Computed elastic constant C11, bulk modulus, elastic constant C13 and transverse speed of sound of crystals of space group I-42m

Using UPET 0.3.1 with PET-MAD-S 1.6, we computed the elastic constant C11, bulk modulus, elastic constant C13 and transverse speed of sound of 13 crystals of space group I-42m. The results are listed in the table.

| crystal | C11 (GPa) | bulk modulus (GPa) | C13 (GPa) | transverse speed of sound (km/s) |
|---|---|---|---|---|
| Al2GaBN4 | 351.22 | 223.82 | 162.93 | 5.962 |
| Be2InCuS4 | 115.76 | 83.57 | 68.22 | 3.241 |
| LiMg2GaS4 | 66.79 | 50.88 | 44.79 | 2.920 |
| BeAg2GeS4 | 80.90 | 65.76 | 51.25 | 2.437 |
| Cu2HgSiS4 | 100.58 | 74.50 | 61.66 | 2.320 |
| GaCd2CuS4 | 82.78 | 67.81 | 60.70 | 2.192 |
| Cu2AgSbS4 | 87.00 | 68.36 | 59.08 | 2.135 |
| NaCu2SbS4 | 75.18 | 55.90 | 47.88 | 2.095 |
| Cu2AgPSe4 | 83.44 | 60.74 | 50.40 | 1.944 |
| TiZnCu2Se4 | 82.53 | 67.56 | 58.60 | 1.859 |
| TiAg4S4 | 80.73 | 44.60 | 32.77 | 1.659 |
| Ag2HgSnSe4 | 53.55 | 46.84 | 43.58 | 1.276 |
| Ca2InAgSe4 | 42.00 | 38.90 | 37.05 | 1.017 |

The bulk modulus ranged from 38.90 GPa for Ca2InAgSe4 to 223.82 GPa for Al2GaBN4. When the crystals were compared, those with a higher elastic constant C13 mostly also had a higher bulk modulus.

The trend was broken by GaCd2CuS4 and Cu2AgSbS4: although the elastic constant C13 of GaCd2CuS4 (60.70 GPa) was higher than that of Cu2AgSbS4 (59.08 GPa), its bulk modulus (67.81 GPa) was lower than that of Cu2AgSbS4 (68.36 GPa). The mean bulk modulus was 114.17 GPa for the 3 crystals that contain gallium and 60.67 GPa for the remaining ones.